### Computed transverse speed of sound, bulk modulus, Poisson's ratio and volume per atom of crystals of three elements

For 10 crystals of three elements, the transverse speed of sound, bulk modulus, Poisson's ratio and volume per atom given here come from PBE calculations run in VASP.

```
crystal           transverse speed of sound (km/s)  bulk modulus (GPa)  Poisson's ratio  volume per atom (Å³)
Mg4SiGe (P4/mmm)                              4.18                  53            0.172                  21.7
TaNbTe8 (P422)                                1.69                  33            0.244                  30.5
Zn4Te3Se (P3m1)                               2.06                  46            0.288                  28.0
Rb2SnF6 (P-3m1)                               1.53                  22            0.310                  18.2
Zn4CdS5 (I-4m2)                               2.61                  66            0.311                  21.3
Cd3Te2Se (P3m1)                               1.58                  38            0.340                  34.0
NiPtW2 (Pmmm)                                 2.34                 276            0.343                  14.6
YGaN2 (P3m1)                                  2.71                 118            0.357                  15.1
HfGeO4 (F-43m)                                2.31                  97            0.413                  26.1
Ag4BrCl3 (Pm-3m)                              1.14                  41            0.416                  22.8
```

The bulk modulus ranges from 22 GPa for Rb2SnF6 to 276 GPa for NiPtW2. As a rule, though not strictly, transverse speeds of sound and bulk moduli rise together in this table.

Compare Mg4SiGe with NiPtW2: the transverse speed of sound is 4.18 km/s against 2.34 km/s, while the bulk modulus is 53 GPa against 276 GPa, so the bulk modulus of Mg4SiGe is lower despite its higher transverse speed of sound. TaNbTe8 is also an exception: its transverse speed of sound of 1.69 km/s is higher than the 1.14 km/s of Ag4BrCl3, yet its bulk modulus of 33 GPa is lower than that of Ag4BrCl3 (41 GPa). The transverse speed of sound barely separates NiPtW2 (2.34 km/s) from HfGeO4 (2.31 km/s). The bulk modulus does: 276 GPa against 97 GPa.

Calculations with PBE usually overestimate volumes slightly and therefore underestimate densities slightly.